### Crystals that contain iron: calculated net spin moments per atom

This table collects calculated net spin moments per atom for 9 crystals that contain iron, obtained with r2SCAN in VASP. Structure relaxation had been done separately with PBE. The mean atomic mass is not a result of the calculations but follows from the formula.

```json
[
  {"crystal": "FeP (Pnma)", "mean atomic mass (u)": 43, "net moment per atom (μB)": 0.00},
  {"crystal": "FeCu2SnS4 (I-42m)", "mean atomic mass (u)": 54, "net moment per atom (μB)": 0.50},
  {"crystal": "Fe2Ni9Pt (P4/mmm)", "mean atomic mass (u)": 70, "net moment per atom (μB)": 1.08},
  {"crystal": "MnFeNi2Ge2 (P-6m2)", "mean atomic mass (u)": 62, "net moment per atom (μB)": 1.09},
  {"crystal": "FeNi2Pt (Pmmm)", "mean atomic mass (u)": 92, "net moment per atom (μB)": 1.23},
  {"crystal": "Fe3C (Pnma)", "mean atomic mass (u)": 45, "net moment per atom (μB)": 1.68},
  {"crystal": "Fe2Co2N (P4/mmm)", "mean atomic mass (u)": 49, "net moment per atom (μB)": 1.77},
  {"crystal": "FeO (rock salt)", "mean atomic mass (u)": 36, "net moment per atom (μB)": 2.00},
  {"crystal": "FeCo (R-3m)", "mean atomic mass (u)": 57, "net moment per atom (μB)": 2.28}
]
```

FeCo has the largest net spin moment per atom in the set, 2.28 μB, while FeP has the smallest net spin moment per atom, 0.00 μB. Sorting by the mean atomic mass gives no clear order in the net spin moment per atom.